Table: volume per atom, elastic constant C33 and elastic constant C11 of crystals of two elements

I've put the volume per atom, elastic constant C33 and elastic constant C11 of 11 crystals of two elements into the table below. The figures come from PBEsol calculations run in SIESTA 5.4.2.

```
crystal  structure  volume per atom (Å³)  C33 (GPa)  C11 (GPa)
SnS2         I-42d                26.791       37.7       24.9
Na3Bi     P6_3/mmc                30.714       43.1       40.4
GeS2         I-42d                23.471       46.1       39.4
HgTe        P3_121                29.785       57.0       48.8
Al2In    CdI2 type                19.576       78.9       82.9
HgTe      wurtzite                34.852       80.0       68.0
Pb2Bi       P6/mmm                30.788       81.8       66.9
TiO2        P6_222                19.355      109.5       98.7
Si2Sn         P3m1                24.891      142.8      126.0
CO2       P4_12_12                 7.515      217.1      354.6
NiS       P4_2/mmc                15.376      261.2      183.8
```

Of all the crystals here, NiS has the highest elastic constant C33 (261.2 GPa) and SnS2 the lowest (37.7 GPa). The table suggests that the elastic constant C11 tends to be higher in crystals whose elastic constant C33 is higher, at least as a rule. Pb2Bi goes against this: its elastic constant C33 is higher than that of Al2In (81.8 GPa against 78.9 GPa), yet its elastic constant C11 is lower (66.9 GPa against 82.9 GPa).